### Bulk modulus and elastic constant C11 in crystals of three elements

For 14 crystals of three elements I give here the bulk modulus and elastic constant C11. The values come from my own calculations with PET-OMAD-S, run in UPET 0.3.1.

```
crystal,structure,bulk modulus (GPa),C11 (GPa)
Ga4In3Sb7,R3m,44,77.01
TaCo2Ir,P4/mmm,282,445.07
ZrHfGe2,P4/mmm,116,186.81
GaBAs2,P-4m2,92,178.83
TiV2N,P4/nmm,198,326.97
Ga2In5As7,R3m,54,93.52
PtIrSi,half-Heusler,243,444.17
Na3LiBr4,P-43m,15,15.98
InAlSb2,I-42d,47,67.13
InCuAu2,P3m1,119,129.94
KBrF4,I4/mcm,20,28.51
InAg6Pb,P4/mmm,86,100.69
Na3PSe4,I-43m,23,39.05
Zn2SeS,P3m1,70,115.43
```

- On the whole, the bulk modulus is higher where the elastic constant C11 is higher.
- The bulk modulus of Ga4In3Sb7 is lower than that of InAlSb2 (44 GPa against 47 GPa), even though Ga4In3Sb7 has the higher elastic constant C11 (77.01 GPa against 67.13 GPa).
- No crystal here exceeds the bulk modulus of TaCo2Ir, which is 282 GPa, and none falls below that of Na3LiBr4, which is 15 GPa.